Computed mean nearest-neighbour distance and minimum optical phonon frequency of crystals that contain zirconium

Here we list mean nearest-neighbour distance and minimum optical phonon frequency for 13 crystals that contain zirconium. The calculations used r2SCAN and were run in the unnamed code. The mean atomic mass is given by the formula of each crystal. It is not a result of the calculations.

| crystal | structure | mean atomic mass (u) | mean nearest-neighbour distance (Å) | min. optical phonon at Γ (cm⁻¹) |
|---|---|---|---|---|
| Zr3Hf | Cu3Au type | 113.04 | 3.1950 | 97 |
| Zr2Rh | I4/mcm | 95.12 | 2.8016 | 83 |
| ZrGe2 | Cmcm | 78.83 | 2.6785 | 99 |
| ZrS | NiAs type | 61.64 | 2.6426 | 171 |
| ZrSn3S8 | R-3m | 58.65 | 2.5788 | 26 |
| ZrS2 | P4_2/nmc | 51.78 | 2.5447 | -72 |
| Zr2HfC | P6_3/mmc | 93.24 | 2.5434 | 47 |
| ZrCuSi2 | P4/nmm | 52.73 | 2.5346 | 142 |
| ZrHf2C3 | I4/mmm | 80.71 | 2.3179 | 132 |
| ZrHfN2 | P-6m2 | 74.43 | 2.2740 | 151 |
| ZrTaN2 | P-3m1 | 75.05 | 2.2408 | 143 |
| ZrVC2 | P4/mmm | 41.55 | 2.2052 | -79 |
| ZrCdO3 | R3c | 50.33 | 2.0921 | 91 |

Among these crystals, the minimum optical phonon frequency of ZrS is highest, at 171 cm⁻¹. The minimum optical phonon frequency of ZrVC2 is lowest, at -79 cm⁻¹. Knowing the minimum optical phonon frequency of a crystal here does not help predict its mean atomic mass.

Negative entries in the phonon table mark imaginary frequencies. A structure with an imaginary frequency is not stable in the form given here.